**Elastic constant C13 and formation energy in a set of crystals of space group I4_1/amd**

This table reports calculated elastic constant C13 and formation energy for 8 crystals of space group I4_1/amd. The calculations were made with PET-OMat-S in UPET.

| crystal | C13 (GPa) | formation energy (eV/atom) |
|---|---|---|
| BaLi4N2 | 13.96 | −0.44 |
| Na2NiCl4 | 23.06 | −1.37 |
| SrAg2S2 | 28.91 | −0.92 |
| Si2Ge | 48.09 | 0.02 |
| TiSiS4 | 57.97 | −0.76 |
| ScZn2 | 65.96 | −0.25 |
| NiAg | 115.22 | 0.27 |
| NiPd | 146.34 | 0.03 |

- Of the crystals in the table, NiPd has the highest elastic constant C13 (146.34 GPa) and BaLi4N2 the lowest (13.96 GPa).
- Where one crystal has a higher formation energy than another, its elastic constant C13 is in most cases higher too.
- The tendency does not hold for BaLi4N2 and SrAg2S2. The formation energy is −0.44 eV/atom for BaLi4N2 and −0.92 eV/atom for SrAg2S2, so it is higher for BaLi4N2, whereas the elastic constant C13 of BaLi4N2 (13.96 GPa) is lower than that of SrAg2S2 (28.91 GPa).
- Taking the 3 crystals that contain nickel as a group, I obtain a mean elastic constant C13 of 94.87 GPa, against 42.98 GPa for all other entries.